Each row gives one of 10 crystals of three elements, with the density and mean nearest-neighbour distance calculated with r2SCAN in VASP.

| crystal | structure | density (g/cm³) | mean nearest-neighbour distance (Å) |
|---|---|---|---|
| CdAsP | I2_12_12_1 | 5.061 | 2.4258 |
| MgSnO2 | Imma | 4.303 | 2.0421 |
| SrCaTe2 | R-3m | 4.524 | 3.2486 |
| Cd5Se2S3 | Cm | 5.061 | 2.5691 |
| ZnSnB4 | Pmmm | 5.912 | 2.0480 |
| Sc3MnS4 | Pm-3m | 3.742 | 2.6032 |
| YScO3 | P3m1 | 4.886 | 2.1666 |
| TiTa5C6 | C2/m | 12.889 | 2.2122 |
| Y3Zn2Ag | P-3m1 | 6.061 | 3.0769 |
| Cs2SnSe3 | C2/m | 4.169 | 2.8851 |

The largest mean nearest-neighbour distance is found for SrCaTe2 and the smallest for MgSnO2, with 3.2486 Å and 2.0421 Å. Sorting the table by density leaves the mean nearest-neighbour distance without a clear pattern.